# Band gaps for crystals of space group R3m

We calculated band gaps for 8 crystals of space group R3m. The method was HSE06. The program was the unnamed code. The results are listed below. Before these calculations, all structures had been relaxed with r2SCAN. The column of mean atomic mass comes from the chemical formula alone.

```
crystal	band gap (eV)	mean atomic mass (u)
MgZnO2	3.21	30.42
ZnO	2.50	40.69
Al7As6P	2.06	47.81
Al7Sb3As4	1.24	60.99
Si3Ge11	0.98	63.08
CoNiPtSi3	0.00	66.16
Ga2In3As5	0.41	85.85
InCuTe2	0.00	108.39
```

Crystals with a higher mean atomic mass mostly have a smaller band gap. Ga2In3As5 and CoNiPtSi3 run against this tendency. The mean atomic mass of Ga2In3As5 is higher, at 85.85 u against 66.16 u. Yet its band gap is larger, at 0.41 eV against 0.00 eV.